For 8 crystals that contain barium, band gap, density and volume per atom were calculated with vdW-DF3-opt1 in Quantum ESPRESSO and are given in the table. The mean atomic mass needed no calculation beyond the formula.

```
crystal	band gap (eV)	mean atomic mass (u)	density (g/cm³)	volume per atom (Å³)
BaZrO3 (I4/mcm)	3.23	55.31	6.2	14.7
BaSrZr2O6 (I-42m)	3.56	50.34	5.9	14.3
Ba2HfNbO6 (Fm-3m)	0.00	64.21	7.6	14.0
BaC2 (C2/m)	1.98	53.78	3.9	22.6
Ba3ZrSn2O9 (P-3m1)	2.60	58.98	6.8	14.4
Ba2TiSnO6 (Fm-3m)	2.84	53.72	6.7	13.4
BaPbNCl (Pmm2)	0.00	98.50	6.2	26.5
BaSrTl4O4 (P2/m)	1.38	110.65	8.6	21.3
```

Crystals that contain zirconium, 3 in all, averaged 3.13 eV in band gap, against 1.24 eV for the remaining ones. In most pairs of crystals, the one with the larger band gap had the lower mean atomic mass. BaSrTl4O4 and Ba2HfNbO6 did not fit the tendency. BaSrTl4O4 had the larger band gap, 1.38 eV against 0.00 eV, and still the higher mean atomic mass, 110.65 u against 64.21 u.